Values of formation energy, volume per atom and density across crystals that contain bismuth

This table holds the formation energy, volume per atom and density for 14 crystals that contain bismuth. None of it is measured: the numbers were computed with PBEsol, using VASP. Unlike the other columns, the mean atomic mass is simply worked out from the formula.

```
crystal            structure  formation energy (eV/atom)  mean atomic mass (u)  volume per atom (Å³)  density (g/cm³)
Li2VBiO6                P4/m                      −1.603                 36.98                  11.2            5.493
Co2CuBiO4               C2/m                      −0.893                 56.80                  11.2            8.411
InAg5BiO6               P312                      −0.664                 73.78                  14.6            8.413
Ba2TaBiO6               Amm2                      −2.502                 76.06                  16.7            7.568
Ni3Ag3Bi2                 Pm                       0.162                114.71                  17.0           11.229
Ta2BiPS4O4                Cm                      −1.403                 66.17                  18.9            5.807
Ga12BiSb2As3P6            P1                      −0.235                 70.82                  22.9            5.130
Pt2Bi3As                P2_1                      −0.258                182.00                  23.4           12.916
RuBi2                   Pnnm                       0.103                173.01                  23.5           12.220
InAuBi          half-Heusler                      −0.076                173.59                  26.0           11.102
Na6BiP                 P-6m2                      −0.331                 47.24                  26.7            2.933
HfAlTlBi2              P-4m2                       0.148                165.56                  31.0            8.868
K2AgBiSb2              P-4m2                      −0.223                106.43                  33.0            5.352
Tl5BiSb4                  Cm                       0.186                171.79                  37.5            7.609
```

Crystals with a higher formation energy tend to have a larger volume per atom as well, though this is a tendency and not a strict rule. For Ni3Ag3Bi2 and Na6BiP the rule breaks down. The formation energy is 0.162 eV/atom for Ni3Ag3Bi2 and −0.331 eV/atom for Na6BiP, while the volume per atom is 17.0 Å³ for Ni3Ag3Bi2 and 26.7 Å³ for Na6BiP, so the volume per atom of Ni3Ag3Bi2 is smaller. The mean volume per atom is 14.5 Å³ among the 5 crystals that contain oxygen and 26.8 Å³ among the rest.